Crystals that contain sodium: maximum zone-centre phonon frequencies without LO shift

Below are the maximum zone-centre phonon frequencies without LO shift of 12 crystals that contain sodium. They were calculated with the unnamed plane-wave code, using PBE. The mean atomic mass was not a result of the calculations. It followed directly from the formula.

| crystal | structure | mean atomic mass (u) | max. phonon at Γ, no LO shift (cm⁻¹) |
|---|---|---|---|
| NaHg2 | P6/mmm | 141.4 | 109.46 |
| Na3AuI4 | R-3m | 96.7 | 167.19 |
| NaSc2CuTe4 | P4/mmm | 85.9 | 238.53 |
| Cs3Na2Br5 | I4/mmm | 84.4 | 144.36 |
| Na3LiI4 | R-3m | 72.9 | 237.82 |
| NaSb | Fd-3m | 72.4 | 143.62 |
| Na3TaSe4 | I-43m | 70.7 | 256.55 |
| Rb3Na2Br5 | I4/mmm | 70.2 | 145.82 |
| NaBiO2 | P2_1/m | 66.0 | 502.51 |
| NaBiO2 | C2/m | 66.0 | 494.78 |
| NaAgO | P-42m | 49.0 | 489.81 |
| Na4Mg2CS2 | P4/mmm | 24.1 | 374.02 |

The highest maximum zone-centre phonon frequency without LO shift was found for NaBiO2 (P2_1/m), at 502.51 cm⁻¹. The lowest maximum zone-centre phonon frequency without LO shift belonged to NaHg2, at 109.46 cm⁻¹. Crystals with a higher maximum zone-centre phonon frequency without LO shift mostly had a lower mean atomic mass. One exception was Na3AuI4: its maximum zone-centre phonon frequency without LO shift was higher than that of NaSb (167.19 cm⁻¹ against 143.62 cm⁻¹), yet its mean atomic mass was higher (96.7 u against 72.4 u). Of the entries, 3 contain oxygen. Their mean maximum zone-centre phonon frequency without LO shift was 495.70 cm⁻¹, compared with 201.93 cm⁻¹ for the others.